## Surface energy and mean nearest-neighbour distance of films that contain oxygen

Below are 9 films that contain oxygen with their surface energy and mean nearest-neighbour distance, each calculated with rigid-ion Morse using LAMMPS.

| crystal | crystal structure | film | surface energy (J/m²) | mean nearest-neighbour distance (Å) |
|---|---|---|---|---|
| BaSrTiO4(100) | I4mm | 7.9 Å | 1.07 | 2.1458 |
| CaSnO3(11-20) | R-3 | 5.5 Å | 1.58 | 2.0348 |
| Al4SiO8(001) | C2/m | 22.1 Å | 2.61 | 1.7256 |
| BaSrO2(110) | P4/mmm | 5.4 Å | 0.55 | 2.6012 |
| MgZn3O4(11-20) | P3m1 | 8.2 Å | 1.27 | 1.9374 |
| ZrGeO4(101) | I4_1/a | 13.3 Å | 2.18 | 1.8015 |
| ZnSnO3(001) | C2/m | 11.6 Å | 1.06 | 1.9573 |
| SiO2(0001) | P3_221 | 9.1 Å | 2.58 | 1.5460 |
| CaLi2GeO4(100) | I-42m | 5.1 Å | 1.09 | 1.8381 |

The surface energy ranges from 0.55 J/m² for BaSrO2(110) to 2.61 J/m² for Al4SiO8(001). Crystals with a higher surface energy mostly have a smaller mean nearest-neighbour distance. Compare CaSnO3(11-20) and CaLi2GeO4(100): the surface energy is 1.58 J/m² against 1.09 J/m², the mean nearest-neighbour distance 2.0348 Å against 1.8381 Å, so CaSnO3(11-20) combines a higher surface energy with a mean nearest-neighbour distance that is larger.